Each row gives change in volume per atom and distance to the site's neighbours for one of 6 point defects in crystals that contain zinc. The values come from PBEsol calculations in Quantum ESPRESSO.

\begin{tabular}{lrrrr}
\hline
crystal & crystal structure & defect & change in volume (\%) & mean distance to neighbours (Å) \\
\hline
ZnCu & CsCl type & 25\% Fe & -1.715 & 2.502 \\
Zn3In2O6 & R3m & 16.7\% Al & -1.482 & 1.906 \\
ZnHgSeS & P3m1 & P-doped, cell of 36 atoms & -1.029 & 2.309 \\
Zn3HgS4 & P3m1 & 16.7\% Au & 1.561 & 2.409 \\
Zn2TeS & R3m & 25\% Ga & 3.808 & 2.516 \\
ZnCu2GeSe2S2 & Pmn2\_1 & 25\% I & 7.439 & 2.719 \\
\hline
\end{tabular}

Where the distance to the site's neighbours is larger, the change in volume per atom is mostly larger too. The tendency does not hold for ZnCu with 25% Fe and P-doped ZnHgSeS. Here ZnCu with 25% Fe has the larger distance to the site's neighbours, 2.502 Å against 2.309 Å, but a smaller change in volume per atom, -1.715 % against -1.029 %. ZnCu2GeSe2S2 with 25% I has the largest distance to the site's neighbours in the table, at 2.719 Å. Zn3In2O6 with 16.7% Al has the smallest, at 1.906 Å.